Degree of spin polarisation near the Fermi level, density of states near the Fermi level and maximum atomic spin moment of crystals of two elements

Below are degree of spin polarisation near the Fermi level, density of states near the Fermi level and maximum atomic spin moment of 8 crystals of two elements, calculated with LDA using FLEUR. Geometries come from a prior relaxation with PBE.

```json
[
  {"crystal": "FeGe (P6/mmm)", "degree of spin polarisation (%)": 59.8, "DOS within 0.2 eV of the Fermi level (states/eV per atom)": 0.87, "max. spin moment of an atom (μB)": 1.31},
  {"crystal": "LaCo5 (P6/mmm)", "degree of spin polarisation (%)": 76.6, "DOS within 0.2 eV of the Fermi level (states/eV per atom)": 1.77, "max. spin moment of an atom (μB)": 1.46},
  {"crystal": "CoPt (P4/mmm)", "degree of spin polarisation (%)": 61.6, "DOS within 0.2 eV of the Fermi level (states/eV per atom)": 1.22, "max. spin moment of an atom (μB)": 1.83},
  {"crystal": "MnFe3 (P4/mmm)", "degree of spin polarisation (%)": 47.8, "DOS within 0.2 eV of the Fermi level (states/eV per atom)": 1.30, "max. spin moment of an atom (μB)": 2.08},
  {"crystal": "MnAs (NiAs type)", "degree of spin polarisation (%)": 16.9, "DOS within 0.2 eV of the Fermi level (states/eV per atom)": 0.82, "max. spin moment of an atom (μB)": 2.58},
  {"crystal": "Fe3Pt2 (I4/mmm)", "degree of spin polarisation (%)": 9.6, "DOS within 0.2 eV of the Fermi level (states/eV per atom)": 1.01, "max. spin moment of an atom (μB)": 2.70},
  {"crystal": "MnBi (NiAs type)", "degree of spin polarisation (%)": 3.0, "DOS within 0.2 eV of the Fermi level (states/eV per atom)": 0.57, "max. spin moment of an atom (μB)": 3.42},
  {"crystal": "FeO (rock salt)", "degree of spin polarisation (%)": 83.0, "DOS within 0.2 eV of the Fermi level (states/eV per atom)": 0.75, "max. spin moment of an atom (μB)": 3.56}
]
```

Of all entries, FeO has the largest maximum atomic spin moment (3.56 μB) and FeGe the smallest (1.31 μB). On the whole, density of states near the Fermi level runs against maximum atomic spin moment: where the maximum atomic spin moment is larger, the density of states near the Fermi level tends to be lower. MnFe3 and FeGe go against this: MnFe3 has the larger maximum atomic spin moment of the two (2.08 μB against 1.31 μB), yet its density of states near the Fermi level is higher, 1.30 states/eV per atom against 0.87 states/eV per atom.